## Point defects in crystals that contain carbon and their substitution energy, density of states near the Fermi level, distance to the site's neighbours and change in volume per atom

The following table gives the substitution energy, density of states near the Fermi level, distance to the site's neighbours and change in volume per atom of 6 point defects in crystals that contain carbon, as calculated with HSE06 in the unnamed plane-wave code.

| crystal | crystal structure | defect | substitution energy (eV) | DOS within 0.4 eV of the Fermi level (states/eV per atom) | mean distance to neighbours (Å) | change in volume (%) |
|---|---|---|---|---|---|---|
| Zr2Al4C5 | R-3m | B-doped, cell of 33 atoms | 2.651 | 0.165 | 2.08 | 1.36 |
| Ta2Nb4C3 | Cm | W-doped, cell of 27 atoms | 0.808 | 0.248 | 2.14 | -0.84 |
| Nb2C | CdI2 type | Ge-doped, cell of 27 atoms | 4.277 | 0.351 | 2.39 | 3.73 |
| TaSi4C5 | P3m1 | Bi-doped, cell of 40 atoms | 4.632 | 0.121 | 2.40 | 1.61 |
| V2GaC | P6_3/mmc | Si-doped, cell of 32 atoms | -0.045 | 0.394 | 2.76 | -0.78 |
| Ta2GaC | P6_3/mmc | Sn-doped, cell of 32 atoms | 0.832 | 0.297 | 2.99 | 1.19 |

In most cases, a higher substitution energy was accompanied by a larger change in volume per atom. A comparison of W-doped Ta2Nb4C3 and Si-doped V2GaC gave a contrary result: W-doped Ta2Nb4C3 had a higher substitution energy (0.808 eV, against -0.045 eV for Si-doped V2GaC), but its change in volume per atom was smaller (-0.84 %, against -0.78 %). Among these crystals, Si-doped V2GaC had the lowest substitution energy (-0.045 eV) and Bi-doped TaSi4C5 the highest (4.632 eV). The defects were treated as neutral, and their energies referred to atoms exchanged with the pure elements.